We calculated the maximum gap near the Fermi level and maximum atomic spin moment of 7 point defects in crystals that contain boron using PBE as implemented in the unnamed code, and the results are collected in the following table.

\begin{tabular}{lrrrr}
\hline
crystal & crystal structure & defect & max. gap near the Fermi level (eV) & max. spin moment of an atom (μB) \\
\hline
BPO4 & I-4 & P vacancy, cell of 47 atoms & 5.149 & 0.771 \\
RbBe2BO3F2 & R32 & B vacancy, cell of 35 atoms & 4.577 & 0.643 \\
GaBO3 & R-3c & Ga vacancy, cell of 39 atoms & 3.895 & 0.193 \\
BN & wurtzite & B vacancy, cell of 47 atoms & 4.586 & 0.350 \\
Al3BN4 & Cmc2\_1 & Al interstitial, cell of 33 atoms & 1.297 & 0.143 \\
AlB2P3 & Cmc2\_1 & B vacancy, cell of 71 atoms & 0.805 & 0.116 \\
AlGaB4N6 & Cm & Pb-doped, cell of 72 atoms & 1.785 & 0.199 \\
\hline
\end{tabular}

The maximum atomic spin moment and the maximum gap near the Fermi level tend to increase together, so that crystals whose maximum atomic spin moment is larger mostly show a larger maximum gap near the Fermi level. This trend does not hold for every pair, however. Of the B vacancy in RbBe2BO3F2 and the B vacancy in BN, the B vacancy in RbBe2BO3F2 has the larger maximum atomic spin moment (0.643 μB against 0.350 μB), yet its maximum gap near the Fermi level (4.577 eV) is smaller than that of the B vacancy in BN (4.586 eV).

Averaged over the 3 crystals that contain aluminium, the maximum gap near the Fermi level is 1.296 eV, compared with 4.552 eV for the others. The maximum gap near the Fermi level ranges from 0.805 eV for the B vacancy in AlB2P3 to 5.149 eV for the P vacancy in BPO4.